A table of layer spacing and electron affinity for sheets that contain tungsten

The table lists the layer spacing and electron affinity of 10 sheets that contain tungsten, calculated with rev-vdW-DF2 in Quantum ESPRESSO.

| crystal | form | layer spacing (Å) | electron affinity (eV) |
|---|---|---|---|
| W2SeS3 | 2 layers | 6.36 | 3.87 |
| WTeSe | 4 layers | 6.77 | 3.68 |
| WTe2 | 4 layers | 7.11 | 3.95 |
| WCl2O2 | 2 layers | 8.05 | 6.08 |
| WSe2 | turned 180°, Se over Se | 7.17 | 3.91 |
| WS2 | 3 layers | 6.23 | 4.24 |
| WMoTe4 | 2 layers | 7.06 | 3.97 |
| WMoS4 | 2 layers | 6.18 | 4.40 |
| WMoSe4 | 2 layers | 6.56 | 4.07 |
| WS3 | 3 layers | 5.73 | 4.97 |

WCl2O2 has the largest electron affinity in the table, 6.08 eV, and WTeSe has the smallest, 3.68 eV. Comparing the layer spacing with the electron affinity across the table reveals no clear pattern. For the 4 crystals that contain selenium, the mean electron affinity comes to 3.88 eV. The remaining crystals have a mean of 4.60 eV.